### Crystals that contain zinc compared by volume per atom, minimum direct gap and density

Below are the volume per atom, minimum direct gap and density of 12 crystals that contain zinc. They come from PBE+D3(BJ) calculations in SIESTA. The mean atomic mass follows directly from the composition. It is not computed.

```
crystal	volume per atom (Å³)	minimum direct gap (eV)	density (g/cm³)	mean atomic mass (u)
ZnCl2 (R-3m)	21.159	4.62	3.6	45
MgZn2CdS4 (P3m1)	21.955	1.82	3.7	49
ZnS (zinc blende)	19.821	2.37	4.1	49
MgZn2O3 (I-4m2)	12.054	1.59	4.7	34
Mg3Zn2O5 (Immm)	9.592	3.04	4.9	28
MgZn2CdTe4 (Pmm2)	31.530	1.34	5.1	97
MgZnO2 (P4/mmm)	9.685	2.82	5.2	30
MgZnO2 (R-3m)	9.666	2.93	5.2	30
Zn4CdSe5 (I-4m2)	24.315	1.18	5.3	77
MgZn2CdTe4 (Cm)	30.740	1.45	5.3	97
ZnCdHgS3 (P3m1)	23.826	0.70	5.5	79
Zn2BeHgTe4 (C2)	28.861	1.09	6.1	106
```

A trend links the two properties. When the density is higher, the minimum direct gap is usually smaller. Compare MgZnO2 (R-3m) with MgZn2O3. The density of MgZnO2 (R-3m) is higher, at 5.2 g/cm³ against 4.7 g/cm³. But its minimum direct gap is larger, at 2.93 eV against 1.59 eV. The 3 crystals that contain tellurium have a mean density of 5.5 g/cm³. The others have a mean of 4.7 g/cm³. The density is highest for Zn2BeHgTe4, at 6.1 g/cm³, and lowest for ZnCl2, at 3.6 g/cm³.